# The band gap, bulk modulus and volume per atom of crystals that contain sodium

This table gives the band gap, bulk modulus and volume per atom for 14 crystals that contain sodium. The values come from calculations with PBE, done in GPAW 26.7.0.

| crystal | band gap (eV) | bulk modulus (GPa) | volume per atom (Å³) |
|---|---|---|---|
| Na2CuSbI6 (P4/m) | 0.0 | 21.0 | 37.79 |
| NaLiSc2Se4 (P4/mmm) | 0.0 | 59.4 | 21.14 |
| Na3Li3Bi2 (P3m1) | 0.2 | 19.2 | 26.46 |
| Na4Ag2SbAs (Amm2) | 0.6 | 26.2 | 25.18 |
| Na3Li3As2 (P3m1) | 0.7 | 26.9 | 21.10 |
| NaNbO3 (P4/mbm) | 1.7 | 129.9 | 12.15 |
| Na2TaNbO6 (P4/m) | 1.9 | 134.5 | 12.21 |
| Na2Se (antifluorite) | 2.0 | 24.1 | 26.73 |
| Na4I3Cl (Pm-3m) | 3.8 | 16.3 | 32.30 |
| NaInF4 (R-3m) | 4.0 | 56.9 | 13.34 |
| NaLi5CdCl8 (Immm) | 4.2 | 26.2 | 19.93 |
| RbNa3F4 (Cmmm) | 5.4 | 37.1 | 15.75 |
| Na4ClF3 (Pm-3m) | 5.5 | 35.4 | 16.08 |
| NaF (rock salt) | 6.1 | 45.7 | 12.94 |

The bulk modulus is highest for Na2TaNbO6, with 134.5 GPa. It is lowest for Na4I3Cl, with 16.3 GPa. Most crystals with a larger volume per atom have a lower bulk modulus. The rule is not strict. NaLiSc2Se4 does not fit the pattern when set beside RbNa3F4. Its volume per atom is larger (21.14 Å³ against 15.75 Å³). Its bulk modulus is higher (59.4 GPa against 37.1 GPa). PBE usually gives band gaps that are smaller than measured.